Below are the change in volume per atom and distance to the site's neighbours of 12 point defects in crystals that contain molybdenum. All values come from r2SCAN+rVV10 calculations run in VASP 6.6.1.

```
crystal    crystal structure                      defect  change in volume (%)  mean distance to neighbours (Å)
MoO3                    Pnma                    8.33% Ge                  4.38                            2.156
MoSeS                   P3m1                      25% Br                  0.98                            2.695
WMo3S8                  Pmm2  Sb-doped, cell of 24 atoms                  2.95                            2.774
Mo4Te7Se                P3m1  As-doped, cell of 36 atoms                 −1.50                            2.523
Mo2TeSe3                Imm2                    12.5% Bi                  4.88                            2.770
ReMoSeS3                  Pm                    16.7% Cl                  1.89                            2.720
Mo4Te5Se3                 Pm  Bi-doped, cell of 24 atoms                  0.82                            2.871
WMoTe2Se2                 Pm                       25% I                  6.20                            2.866
WMoTe3S                P-3m1  Bi-doped, cell of 36 atoms                 −0.04                            2.864
WMoO6                     Pm  Cl-doped, cell of 32 atoms                  4.22                            2.396
CrMoSe2S2               P3m1                     12.5% P                 −2.32                            2.397
TaMoTeSe3               P3m1  Nb-doped, cell of 24 atoms                  0.02                            2.600
```

Across these crystals, distance to the site's neighbours does not follow change in volume per atom in any obvious way. The 6 crystals that contain tellurium have a mean distance to the site's neighbours of 2.749 Å, and the others one of 2.523 Å.